The table gives calculated values for 17 crystals that contain niobium. It shows the density of states near the Fermi level and Fermi velocity. We used revPBE in SIESTA for all of them.

```
crystal             DOS within 0.2 eV of the Fermi level (states/eV per atom)  mean Fermi velocity (×10⁵ m/s)
NbN (rock salt)                                                          0.51                             8.0
NbC (rock salt)                                                          0.38                             7.9
NbWMo2 (P2/m)                                                            0.46                             7.1
NbW (Cmmm)                                                               0.69                             6.9
TiNbCN (R3m)                                                             0.36                             6.0
NbIr3 (Cu3Au type)                                                       0.41                             5.9
TaNbMo2 (P2/m)                                                           0.71                             5.7
NbMo2 (CdI2 type)                                                        0.93                             5.5
TaNb (Cmmm)                                                              1.45                             5.2
NbVMo2 (P2/m)                                                            0.79                             4.9
HfNbN2 (P-6m2)                                                           0.35                             4.5
NbN (NiAs type)                                                          0.21                             4.4
ZrNbN2 (P-6m2)                                                           0.40                             4.1
NbV (CsCl type)                                                          1.91                             3.8
TiNbMo2 (P2/m)                                                           1.20                             3.7
NbN (wurtzite)                                                           0.30                             3.1
NbVN2 (P-6m2)                                                            0.32                             3.0
```

In this table, the Fermi velocity and the density of states near the Fermi level do not seem to be related. In the table, the density of states near the Fermi level ranges from 0.21 states/eV per atom for NbN (NiAs type) to 1.91 states/eV per atom for NbV. So NbV has the highest density of states near the Fermi level and NbN (NiAs type) the lowest density of states near the Fermi level. We split the table into two groups. The 7 crystals that contain nitrogen have a mean density of states near the Fermi level of 0.35 states/eV per atom. The others average 0.89 states/eV per atom.